For 14 crystals of space group P4/mmm, the mean nearest-neighbour distance and density were calculated with SevenNet-l3i5 using SevenNet. The results are given in the table. The column of mean atomic masses follows from the formulas and requires no calculation of the crystals.

```
crystal     mean nearest-neighbour distance (Å)  density (g/cm³)  mean atomic mass (u)
LiGaO2                                     1.93             5.20                 27.17
Mg2ZnCdO4                                  2.23             5.45                 36.30
MnAl4Co2Ni                                 2.50             5.81                 42.43
Ba2TiVO6                                   2.17             6.01                 46.95
LaFeSO2                                    2.24             5.83                 51.76
Sr2HfSnO6                                  2.23             6.72                 56.84
CoNi6Pd                                    2.49             9.40                 64.69
Ba2MnHgO4                                  2.28             6.64                 74.27
Hf2SnPbO6                                  2.25             9.05                 77.89
TiNi2W                                     2.66            10.81                 87.27
CoRu7                                      2.65            11.69                 95.80
CdPbSeS                                    2.91             6.97                107.66
Hf2MnCo                                    2.73            12.43                117.71
NiAuSn4                                    2.78             8.54                121.75
```

- Crystals with a higher mean atomic mass tend to have a higher density, although not without exception.
- CdPbSeS and CoNi6Pd do not follow this trend. CdPbSeS has the higher mean atomic mass (107.66 u against 64.69 u), but its density is lower (6.97 g/cm³ against 9.40 g/cm³).
- Although the atoms of CdPbSeS are heavier on average than those of CoNi6Pd, its density is lower. This follows from its larger volume per atom, 25.64 Å³ against 11.43 Å³.
- Hf2MnCo has the highest density of all entries, 12.43 g/cm³, while LiGaO2 has the lowest density, 5.20 g/cm³.
- A mean density of 6.41 g/cm³ is found for the 7 crystals that contain oxygen, and one of 9.38 g/cm³ for the rest.